Calculations with r2SCAN in the unnamed plane-wave code gave the elastic constant C33, shear modulus, volume per atom and effective electron mass listed here for 11 crystals that contain aluminium.

```json
[
  {"crystal": "AlCuC2O6", "structure": "R-3", "C33 (GPa)": 124, "shear modulus (GPa)": 28.4, "volume per atom (Å³)": 9.09, "electron mass (mₑ)": 1.18},
  {"crystal": "ScAl3O6", "structure": "R3", "C33 (GPa)": 381, "shear modulus (GPa)": 127.6, "volume per atom (Å³)": 9.21, "electron mass (mₑ)": 2.66},
  {"crystal": "LuAl3O6", "structure": "R3", "C33 (GPa)": 334, "shear modulus (GPa)": 113.9, "volume per atom (Å³)": 9.51, "electron mass (mₑ)": 0.42},
  {"crystal": "YAlGaInO6", "structure": "R3", "C33 (GPa)": 213, "shear modulus (GPa)": 90.2, "volume per atom (Å³)": 10.66, "electron mass (mₑ)": 0.36},
  {"crystal": "ScAl3Ga2N6", "structure": "P3m1", "C33 (GPa)": 355, "shear modulus (GPa)": 93.6, "volume per atom (Å³)": 11.37, "electron mass (mₑ)": 1.02},
  {"crystal": "YAlN2", "structure": "P4/mmm", "C33 (GPa)": 364, "shear modulus (GPa)": 143.2, "volume per atom (Å³)": 12.08, "electron mass (mₑ)": 0.13},
  {"crystal": "LuScAlBiO6", "structure": "R3", "C33 (GPa)": 209, "shear modulus (GPa)": 74.0, "volume per atom (Å³)": 12.14, "electron mass (mₑ)": 1.13},
  {"crystal": "Lu3AlO6", "structure": "R-3", "C33 (GPa)": 238, "shear modulus (GPa)": 80.6, "volume per atom (Å³)": 12.35, "electron mass (mₑ)": 0.40},
  {"crystal": "Sc2AlN3", "structure": "R3", "C33 (GPa)": 140, "shear modulus (GPa)": 65.3, "volume per atom (Å³)": 12.40, "electron mass (mₑ)": 0.74},
  {"crystal": "AlAgS2", "structure": "P3m1", "C33 (GPa)": 189, "shear modulus (GPa)": 34.3, "volume per atom (Å³)": 18.35, "electron mass (mₑ)": 0.22},
  {"crystal": "AlGa2Sb3", "structure": "I-4m2", "C33 (GPa)": 86, "shear modulus (GPa)": 33.9, "volume per atom (Å³)": 29.05, "electron mass (mₑ)": 0.05}
]
```

The shear modulus ranged from 28.4 GPa for AlCuC2O6 to 143.2 GPa for YAlN2. On the whole, the elastic constant C33 rose with the shear modulus, though not in every case. A counterexample was LuAl3O6 compared with ScAl3Ga2N6. Its shear modulus of 113.9 GPa exceeded the 93.6 GPa of ScAl3Ga2N6, but its elastic constant C33 of 334 GPa was lower than the 355 GPa of ScAl3Ga2N6.